**Results for crystals that contain lutetium: density of states near the Fermi level and volume per atom**

Using PBE in SIESTA 5.4.2, we obtain the density of states near the Fermi level and volume per atom of 9 crystals that contain lutetium. The table below lists the results.

```json
[
  {"crystal": "LuN2", "structure": "fluorite", "DOS within 0.2 eV of the Fermi level (states/eV per atom)": 1.245, "volume per atom (Å³)": 13.06},
  {"crystal": "Li2LuIn", "structure": "Heusler", "DOS within 0.2 eV of the Fermi level (states/eV per atom)": 0.229, "volume per atom (Å³)": 19.40},
  {"crystal": "LuYZnOs", "structure": "F-43m", "DOS within 0.2 eV of the Fermi level (states/eV per atom)": 0.548, "volume per atom (Å³)": 20.08},
  {"crystal": "CaLuAl4Ge4", "structure": "P2/m", "DOS within 0.2 eV of the Fermi level (states/eV per atom)": 0.201, "volume per atom (Å³)": 21.19},
  {"crystal": "Lu3PbS4", "structure": "Pm-3m", "DOS within 0.2 eV of the Fermi level (states/eV per atom)": 0.429, "volume per atom (Å³)": 21.55},
  {"crystal": "LuNbS4", "structure": "I-4m2", "DOS within 0.2 eV of the Fermi level (states/eV per atom)": 0.142, "volume per atom (Å³)": 24.29},
  {"crystal": "LuAuSn", "structure": "half-Heusler", "DOS within 0.2 eV of the Fermi level (states/eV per atom)": 0.077, "volume per atom (Å³)": 24.70},
  {"crystal": "LuTe", "structure": "NiAs type", "DOS within 0.2 eV of the Fermi level (states/eV per atom)": 0.820, "volume per atom (Å³)": 27.84},
  {"crystal": "LuI2", "structure": "fluorite", "DOS within 0.2 eV of the Fermi level (states/eV per atom)": 0.796, "volume per atom (Å³)": 34.54}
]
```

The density of states near the Fermi level ranges from 0.077 states/eV per atom for LuAuSn to 1.245 states/eV per atom for LuN2. Comparing the volume per atom with the density of states near the Fermi level, we see no consistent pattern in this table.